The minimum direct gaps shown here for 13 crystals of three elements come from PBEsol calculations run in FLEUR. All calculations start from structures relaxed with r2SCAN. The mean atomic mass is not a calculated result but follows from the formula.

| crystal | structure | minimum direct gap (eV) | mean atomic mass (u) |
|---|---|---|---|
| Cd2TeSe | P-4m2 | 0.342 | 108 |
| CsPt2S3 | R-3m | 1.279 | 103 |
| ZnPb2O3 | C2/m | 1.951 | 88 |
| Ba2CdN2 | I4/mmm | 0.450 | 83 |
| Ba2NF | R-3m | 0.933 | 77 |
| BaMg2As2 | P-3m1 | 1.356 | 67 |
| LaNbO4 | P-4m2 | 2.079 | 49 |
| CaCu2S2 | I4/mmm | 0.986 | 46 |
| Na2SnCl6 | Fm-3m | 2.282 | 42 |
| SrMg2P2 | P-3m1 | 2.122 | 40 |
| NbAlO4 | I-4m2 | 1.848 | 31 |
| MgZnO2 | Pmc2_1 | 2.051 | 30 |
| Mg4Zn3O7 | R3m | 2.344 | 29 |

Mean atomic mass and minimum direct gap tend to move in opposite directions here: a larger minimum direct gap mostly comes with a lower mean atomic mass. Against the tendency, ZnPb2O3 has a larger minimum direct gap than CaCu2S2 (1.951 eV against 0.986 eV) and still a mean atomic mass that is higher, 88 u against 46 u. Another such case involves LaNbO4 and NbAlO4. Although the minimum direct gap of LaNbO4 (2.079 eV) is larger than that of NbAlO4 (1.848 eV), the mean atomic mass of LaNbO4 is higher, at 49 u compared with 31 u. Of the crystals in the table, 5 contain oxygen. Their mean minimum direct gap is 2.055 eV, while the remaining ones average 1.219 eV. Minimum direct gap ranges from 0.342 eV for Cd2TeSe to 2.344 eV for Mg4Zn3O7.